Calculated density, mean nearest-neighbour distance and maximum atomic spin moment for crystals of four elements

Here we have 14 crystals of four elements, and for each of them the density, mean nearest-neighbour distance and maximum atomic spin moment as calculated with PBEsol. The calculations were run in VASP 6.6.1.

```
crystal             density (g/cm³)  mean nearest-neighbour distance (Å)  max. spin moment of an atom (μB)
ScTaFeRu (P4mm)                10.6                               2.6499                             0.149
CrOsSb3As (Pm)                  9.4                               2.5640                             1.990
CoNiCuPt (Pmmm)                13.1                               2.5562                             1.769
Co2Ni4PdPt (Pmmm)              11.7                               2.5374                             1.785
Ba3Ru2SnO9 (P-3m1)              7.4                               2.1760                             1.268
ZrHfCr2N4 (Pmm2)                9.0                               2.1195                             1.697
ZrTi2PbO6 (P4/mmm)              7.0                               2.0795                             0.593
Sr2NiMoO6 (I4/m)                5.9                               2.0585                             1.543
Ca2MnZnO6 (P4/mmm)              4.6                               1.9931                             1.823
Ti2TaNbO8 (Immm)                6.2                               1.9886                             0.270
TaNb2VO8 (Pm)                   6.7                               1.9676                             1.772
NbV2MoO8 (Cmmm)                 5.5                               1.9418                             1.281
TiMnNi2O6 (R3)                  5.6                               1.8883                             2.359
Gd2MoSiO8 (I-4)                 6.6                               1.8270                             6.787
```

There is a tendency here: where the density is higher, the mean nearest-neighbour distance is mostly larger as well. The tendency does not always hold. For Gd2MoSiO8 the density is 6.6 g/cm³, for Ca2MnZnO6 it is 4.6 g/cm³. The mean nearest-neighbour distance of Gd2MoSiO8 is 1.8270 Å, which is smaller than the 1.9931 Å of Ca2MnZnO6. No crystal in the table exceeds CoNiCuPt in density, which reaches 13.1 g/cm³ there, and none falls below Ca2MnZnO6, at 4.6 g/cm³.